Here are calculated values for 11 crystals of two elements, covering formation energy and maximum atomic spin moment, obtained with PBE using SIESTA. The mean atomic mass given in the table is derived from the formula alone.

```
crystal  structure  mean atomic mass (u)  formation energy (eV/atom)  max. spin moment of an atom (μB)
CoRh          R-3m                 80.92                       0.076                              1.90
Ni2Pd        P-3m1                 74.60                       0.068                              0.77
CoCu3        P-6m2                 62.39                       0.084                              1.62
CoCu2    CdI2 type                 62.01                       0.106                              1.59
FeCu3       P4/mmm                 61.62                       0.081                              2.65
FeCo4       I4/mmm                 58.32                       0.014                              2.60
FeNi3        Fm-3m                 57.98                      -0.008                              2.85
FeCo2        P-6m2                 57.90                       0.068                              2.48
Fe3Ni2      P4/mmm                 56.98                      -0.047                              2.71
ScNi5       P6/mmm                 56.40                      -0.279                              0.34
CoF3     ReO3 type                 28.98                      -1.763                              2.82
```

On the whole, a higher mean atomic mass goes along with a higher formation energy in this set. This does not hold for CoRh and CoCu2: the mean atomic mass of CoRh is higher (80.92 u compared with 62.01 u), but its formation energy is lower, 0.076 eV/atom against 0.106 eV/atom.